**Crystals that contain tin and their band gap, entropy at 298 K and transverse speed of sound**

Calculations with VASP at the PBEsol level have now been completed for 12 crystals that contain tin, and the table gives their band gap, entropy at 298 K and transverse speed of sound. Mean atomic masses were taken from the formulas, not from the calculations.

```json
[
  {"crystal": "SnPbTe2 (R-3m)", "band gap (eV)": 0.239, "mean atomic mass (u)": 145.3, "entropy at 298 K (J/(K·mol of atoms))": 52.48, "transverse speed of sound (km/s)": 1.982},
  {"crystal": "BaSn (Cmcm)", "band gap (eV)": 0.000, "mean atomic mass (u)": 128.0, "entropy at 298 K (J/(K·mol of atoms))": 50.13, "transverse speed of sound (km/s)": 1.714},
  {"crystal": "Ge2SnPb (P-4m2)", "band gap (eV)": 0.000, "mean atomic mass (u)": 117.8, "entropy at 298 K (J/(K·mol of atoms))": 42.32, "transverse speed of sound (km/s)": 1.889},
  {"crystal": "Hf2Ni2GeSn (P-4m2)", "band gap (eV)": 0.456, "mean atomic mass (u)": 111.0, "entropy at 298 K (J/(K·mol of atoms))": 31.86, "transverse speed of sound (km/s)": 2.852},
  {"crystal": "Hf3TiNi4Sn4 (P-43m)", "band gap (eV)": 0.405, "mean atomic mass (u)": 107.7, "entropy at 298 K (J/(K·mol of atoms))": 32.05, "transverse speed of sound (km/s)": 2.857},
  {"crystal": "ZrHfNi2Sn2 (P-4m2)", "band gap (eV)": 0.440, "mean atomic mass (u)": 104.1, "entropy at 298 K (J/(K·mol of atoms))": 31.99, "transverse speed of sound (km/s)": 2.958},
  {"crystal": "ZrSnS4 (I-4)", "band gap (eV)": 1.357, "mean atomic mass (u)": 56.4, "entropy at 298 K (J/(K·mol of atoms))": 36.16, "transverse speed of sound (km/s)": 1.314},
  {"crystal": "Mg2Sn (antifluorite)", "band gap (eV)": 0.000, "mean atomic mass (u)": 55.8, "entropy at 298 K (J/(K·mol of atoms))": 34.35, "transverse speed of sound (km/s)": 2.820},
  {"crystal": "SiSn3C4 (P-43m)", "band gap (eV)": 1.636, "mean atomic mass (u)": 54.0, "entropy at 298 K (J/(K·mol of atoms))": 17.18, "transverse speed of sound (km/s)": 4.035},
  {"crystal": "GeSn3O8 (Immm)", "band gap (eV)": 0.886, "mean atomic mass (u)": 46.4, "entropy at 298 K (J/(K·mol of atoms))": 17.66, "transverse speed of sound (km/s)": 3.663},
  {"crystal": "CdSnF6 (R-3)", "band gap (eV)": 3.934, "mean atomic mass (u)": 43.1, "entropy at 298 K (J/(K·mol of atoms))": 28.47, "transverse speed of sound (km/s)": 1.779},
  {"crystal": "SnSiO4 (I4_1/a)", "band gap (eV)": 2.071, "mean atomic mass (u)": 35.1, "entropy at 298 K (J/(K·mol of atoms))": 14.59, "transverse speed of sound (km/s)": 3.522}
]
```

Among these crystals, SiSn3C4 has the highest transverse speed of sound (4.035 km/s) and ZrSnS4 the lowest (1.314 km/s). Crystals with a higher entropy at 298 K mostly have a lower transverse speed of sound, though not in every case. The trend does not hold for SnPbTe2 and ZrSnS4. Although SnPbTe2 has the higher entropy at 298 K (52.48 J/(K·mol of atoms) against 36.16 J/(K·mol of atoms)), its transverse speed of sound is higher: 1.982 km/s against 1.314 km/s. Hf3TiNi4Sn4 and CdSnF6 also go against the tendency. Although the entropy at 298 K of Hf3TiNi4Sn4 is higher (32.05 J/(K·mol of atoms) against 28.47 J/(K·mol of atoms)), its transverse speed of sound of 2.857 km/s is higher than the 1.779 km/s found for CdSnF6. Measured band gaps are usually larger than those calculated with PBEsol.